### Computed minimum direct gaps of crystals of two elements

The minimum direct gaps in the following table were computed in ABINIT 10.8.3 with G0W0@LDA, for 7 crystals of two elements. The crystal structures were relaxed beforehand with a different method, r2SCAN+rVV10. The mean atomic mass is given by the formula alone, so it is not a calculated result.

```
crystal            minimum direct gap (eV)  mean atomic mass (u)
BN (P6_3/mmc)                         5.03                 12.41
MoTe2 (P6_3/mmc)                      1.25                117.05
TlI (rock salt)                       3.01                165.64
BN (zinc blende)                     11.04                 12.41
BAs (zinc blende)                     4.20                 42.87
PbI2 (CdI2 type)                      3.24                153.67
MgI2 (CdI2 type)                      5.27                 92.70
```

Looking down the columns, the crystals with the larger minimum direct gap usually have the lower mean atomic mass. Compare TlI and MoTe2: the minimum direct gap is larger for TlI (3.01 eV, against 1.25 eV), but the mean atomic mass is higher (165.64 u, against 117.05 u). The smallest minimum direct gap belongs to MoTe2, at 1.25 eV. The largest belongs to BN (zinc blende), at 11.04 eV.